Crystals that contain cobalt and their elastic constant C44, bulk modulus and elastic constant C11

The elastic constant C44, bulk modulus and elastic constant C11 of 18 crystals that contain cobalt were computed with PET-OMat-S in UPET. The table collects the results.

```json
[
  {"crystal": "CoCu5", "structure": "R-3m", "C44 (GPa)": 1.80, "bulk modulus (GPa)": 107, "C11 (GPa)": 124.72},
  {"crystal": "CoAuSi4", "structure": "R-3m", "C44 (GPa)": 14.27, "bulk modulus (GPa)": 135, "C11 (GPa)": 205.26},
  {"crystal": "CoNiSi2Ge2", "structure": "R3m", "C44 (GPa)": 36.78, "bulk modulus (GPa)": 137, "C11 (GPa)": 184.73},
  {"crystal": "CaCo2O6", "structure": "P-31m", "C44 (GPa)": 46.17, "bulk modulus (GPa)": 100, "C11 (GPa)": 180.98},
  {"crystal": "GaTlCo4Re2", "structure": "R-3m", "C44 (GPa)": 48.10, "bulk modulus (GPa)": 172, "C11 (GPa)": 313.56},
  {"crystal": "Ga2Co", "structure": "P4/mmm", "C44 (GPa)": 48.93, "bulk modulus (GPa)": 112, "C11 (GPa)": 175.70},
  {"crystal": "Co3Ni2Si10", "structure": "R-3m", "C44 (GPa)": 51.17, "bulk modulus (GPa)": 157, "C11 (GPa)": 239.05},
  {"crystal": "FeCoNi2Si8", "structure": "P4mm", "C44 (GPa)": 60.81, "bulk modulus (GPa)": 145, "C11 (GPa)": 218.86},
  {"crystal": "Co3Ni2Si10", "structure": "I4/mmm", "C44 (GPa)": 67.31, "bulk modulus (GPa)": 155, "C11 (GPa)": 234.50},
  {"crystal": "Co2NiPt", "structure": "P3m1", "C44 (GPa)": 67.64, "bulk modulus (GPa)": 208, "C11 (GPa)": 364.38},
  {"crystal": "Hf2CoPd3Si4", "structure": "P-4m2", "C44 (GPa)": 68.80, "bulk modulus (GPa)": 166, "C11 (GPa)": 207.33},
  {"crystal": "Co3RuSi8", "structure": "Pm-3m", "C44 (GPa)": 83.90, "bulk modulus (GPa)": 173, "C11 (GPa)": 233.09},
  {"crystal": "Al3Co4Si", "structure": "R3", "C44 (GPa)": 83.97, "bulk modulus (GPa)": 172, "C11 (GPa)": 278.89},
  {"crystal": "CoGe", "structure": "P2_13", "C44 (GPa)": 83.99, "bulk modulus (GPa)": 147, "C11 (GPa)": 220.64},
  {"crystal": "MnCo6", "structure": "P-3m1", "C44 (GPa)": 88.60, "bulk modulus (GPa)": 90, "C11 (GPa)": 242.55},
  {"crystal": "MnCoPd3Pt3", "structure": "P-4m2", "C44 (GPa)": 93.31, "bulk modulus (GPa)": 173, "C11 (GPa)": 225.55},
  {"crystal": "Ta2CoW", "structure": "Heusler", "C44 (GPa)": 95.38, "bulk modulus (GPa)": 206, "C11 (GPa)": 318.96},
  {"crystal": "TiAl3Co4", "structure": "Im-3m", "C44 (GPa)": 112.71, "bulk modulus (GPa)": 172, "C11 (GPa)": 217.34}
]
```

In general, a higher bulk modulus goes with a higher elastic constant C11, with some exceptions. Compare Hf2CoPd3Si4 and MnCo6. The bulk modulus is 166 GPa for Hf2CoPd3Si4 and 90 GPa for MnCo6. The elastic constant C11 of Hf2CoPd3Si4, 207.33 GPa, is nevertheless lower than that of MnCo6, 242.55 GPa. The bulk modulus ranges from 90 GPa for MnCo6 to 208 GPa for Co2NiPt.